Results for crystals that contain calcium: longitudinal speed of sound, linear thermal expansion coefficient at 300 K, density and Debye temperature

Calculations with PET-OMAD-S, carried out in UPET, provided the longitudinal speed of sound, linear thermal expansion coefficient at 300 K, density and Debye temperature of the 16 crystals that contain calcium given in the table.

```
crystal                longitudinal speed of sound (km/s)  linear thermal expansion at 300 K (×10⁻⁶/K)  density (g/cm³)  elastic Debye temperature (K)
CaO (rock salt)                                      7.84                                         12.0              3.4                         650.23
CaMgS2 (P4/mmm)                                      6.88                                         17.9              2.7                         494.69
CaSi (Cmcm)                                          6.64                                         13.5              2.5                         471.66
CaCd3O4 (Pm-3m)                                      5.43                                         12.3              7.0                         404.22
SrCa2SbN (P4/mmm)                                    5.31                                         14.6              4.2                         382.63
CaMgGe (half-Heusler)                                5.20                                         15.0              3.0                         335.80
CaMo2PbO8 (I-4)                                      4.46                                         16.0              5.7                         321.43
Ca2TeS (P4/mmm)                                      4.87                                         23.0              3.7                         316.48
SrCaMg4Sb4 (C2/m)                                    4.26                                         14.9              4.1                         269.36
CaCd2As2 (P-3m1)                                     3.99                                         15.5              5.9                         259.83
Ca2CdPd2 (Immm)                                      4.01                                         13.7              6.1                         242.56
SrCaTe2 (P4/mmm)                                     3.86                                         13.2              4.7                         226.66
CaPbSe2 (P4/mmm)                                     3.64                                         18.8              6.2                         225.95
CaPd (CsCl type)                                     3.81                                         18.7              5.8                         218.02
Ca3TlCd2 (P-3m1)                                     3.37                                         20.3              5.6                         214.81
CaPb3 (Cu3Au type)                                   2.52                                         23.9              9.6                         137.47
```

The Debye temperature ranges from 137.47 K for CaPb3 to 650.23 K for CaO. The Debye temperatures and longitudinal speeds of sound in the table are broadly correlated: crystals with a higher Debye temperature mostly show a higher longitudinal speed of sound. This trend is not followed by CaMo2PbO8 and Ca2TeS. For CaMo2PbO8, the Debye temperature is 321.43 K and the longitudinal speed of sound is 4.46 km/s, while for Ca2TeS they are 316.48 K and 4.87 km/s. Thus the Debye temperature of CaMo2PbO8 is higher, but its longitudinal speed of sound is lower.